Calculations with r2SCAN+rVV10 in the unnamed plane-wave code gave the mean nearest-neighbour distance and work function of 11 films that contain tin, which are listed in the table.

| crystal | crystal structure | film | mean nearest-neighbour distance (Å) | work function (eV) |
|---|---|---|---|---|
| Ba4CdHgSn2(10-10) | R-3m | 8.7 Å | 3.4719 | 2.796 |
| Th2SnSb(001) | – | 13 Å, Sn at the surface | 3.1392 | 3.923 |
| AuPdSn8(010) | C222 | 17.3 Å | 2.7786 | 4.137 |
| NiIrSn4(101) | P4/mmm | 14.5 Å | 2.6775 | 4.434 |
| La2Ni2Sn(100) | P4/mbm | 11.2 Å | 2.6658 | 2.466 |
| CoSn2(101) | I4/mcm | 4.1 Å | 2.5931 | 4.545 |
| Cu3Sn2Bi(10-10) | – | 11 Å, Bi at the surface | 2.5597 | 4.311 |
| CuSn(10-10) | – | 11 Å, Sn at the surface | 2.5556 | 4.523 |
| AlCu3Sn2(10-10) | – | 11 Å, Al at the surface | 2.5159 | 4.345 |
| TiCu3Sn2(10-10) | – | 11 Å, Ti at the surface | 2.5065 | 4.820 |
| HfSnO4(010) | Cmmm | 3.5 Å | 2.0346 | 5.943 |

HfSnO4(010) had the largest work function, at 5.943 eV, and La2Ni2Sn(100) the smallest, at 2.466 eV. Where the work function was larger, the mean nearest-neighbour distance was usually smaller. CoSn2(101) and AlCu3Sn2(10-10) went against this tendency. CoSn2(101) had the larger work function (4.545 eV against 4.345 eV), yet its mean nearest-neighbour distance (2.5931 Å) was larger than that of AlCu3Sn2(10-10) (2.5159 Å).